For 13 crystals that contain aluminium we calculated the band gaps with HSE06, running VASP, and the results are summarised below. Relaxation of the structures had been done with PBEsol ahead of these runs. The mean atomic mass follows from the formula alone and needs no calculation.

| crystal | band gap (eV) | mean atomic mass (u) |
|---|---|---|
| MgAlPO5 (P2_1/c) | 7.0 | 20.3 |
| YAl5N6 (P3m1) | 3.7 | 25.7 |
| AlFeO3 (R3c) | 3.2 | 26.2 |
| AlGaF6 (R-3) | 8.7 | 26.3 |
| AlGa3P4 (P3m1) | 2.2 | 45.0 |
| Al2BAs3 (Imm2) | 1.4 | 48.3 |
| Y6AlGaCd2S14 (P3) | 3.2 | 54.3 |
| Al3Ga3Sb2As2P2 (Pm) | 0.8 | 62.1 |
| Al3GaSbAs3 (Ima2) | 1.3 | 62.1 |
| Al2CuAgSe4 (I-4) | 2.2 | 67.7 |
| Al4NiPtRu2 (P4/mmm) | 0.0 | 70.5 |
| Al2GaSb2As (I-4m2) | 1.2 | 73.7 |
| AlTlAsP (P3m1) | 0.8 | 84.3 |

The mean atomic mass generally runs against the band gap: where one is larger, the other is usually lower. Compare AlGaF6 and YAl5N6: 8.7 eV against 3.7 eV for the band gap, but 26.3 u against 25.7 u for the mean atomic mass, so the mean atomic mass of AlGaF6 is higher despite its larger band gap. The largest band gap belongs to AlGaF6 (8.7 eV), the smallest band gap to Al4NiPtRu2 (0.0 eV). Of the crystals listed, 5 contain arsenic. Their mean band gap is 1.1 eV, compared with 3.8 eV for the rest.